**Table of distance to the site's neighbours, density of states near the Fermi level and change in volume per atom for point defects in crystals that contain platinum**

Listed here are distance to the site's neighbours, density of states near the Fermi level and change in volume per atom for 13 point defects in crystals that contain platinum. The values were obtained from calculations with PBEsol in VASP 6.6.1.

```
crystal      crystal structure                                             defect  mean distance to neighbours (Å)  DOS within 0.4 eV of the Fermi level (states/eV per atom)  change in volume (%)
Cu3Pt               Cu3Au type                         Ag-doped, cell of 32 atoms                             2.65                                                       0.40                  1.36
PtSi                      Pnma                                           6.25% In                             2.74                                                       0.24                  1.64
YZnPt                     I4mm                                             20% Cu                             3.11                                                       0.39                 −0.78
CoPtSi4                 P4/mmm                         Zn-doped, cell of 24 atoms                             2.50                                                       0.26                  3.71
PtMo3                    Pm-3n                                             25% Au                             2.79                                                       0.89                  0.56
Co4PdPt3                  Pmmm                                           16.7% Al                             2.61                                                       1.21                 −1.05
Al3Pt5                    Pbam                         Pb-doped, cell of 32 atoms                             2.86                                                       0.31                  2.74
Pt3Ru5                   P-6m2                                           8.33% Au                             2.77                                                       0.99                  0.40
Pd2Pt2Si3Ge                 Pm  16.7% Bi, −1.6% biaxial strain in the (001) plane                             3.00                                                       0.37                  8.91
Mn2Ni5Pt                P4/mmm                                              5% Cu                             2.51                                                       1.08                  0.31
LiCdPt6                 P4/mmm                         Ag-doped, cell of 32 atoms                             2.79                                                       0.71                 −0.45
Nb3Pt                    Pm-3n                                             25% Fe                             2.80                                                       0.93                 −1.38
PdPtTe2                 P2_1/m                                             25% Ag                             2.72                                                       0.49                  0.61
```

Of the listed crystals, Co4PdPt3 with 16.7% Al has the highest density of states near the Fermi level, at 1.21 states/eV per atom, and PtSi with 6.25% In the lowest, at 0.24 states/eV per atom. Where the change in volume per atom is larger, the density of states near the Fermi level is usually lower. Not all crystals follow this pattern. For PtMo3 with 25% Au, the change in volume per atom is 0.56 % and thus larger than the −0.78 % of YZnPt with 20% Cu, while the density of states near the Fermi level of PtMo3 with 25% Au (0.89 states/eV per atom) is higher than that of YZnPt with 20% Cu (0.39 states/eV per atom). Among the listed crystals, 3 contain silicon. Their mean density of states near the Fermi level is 0.29 states/eV per atom, compared with 0.74 states/eV per atom for the rest.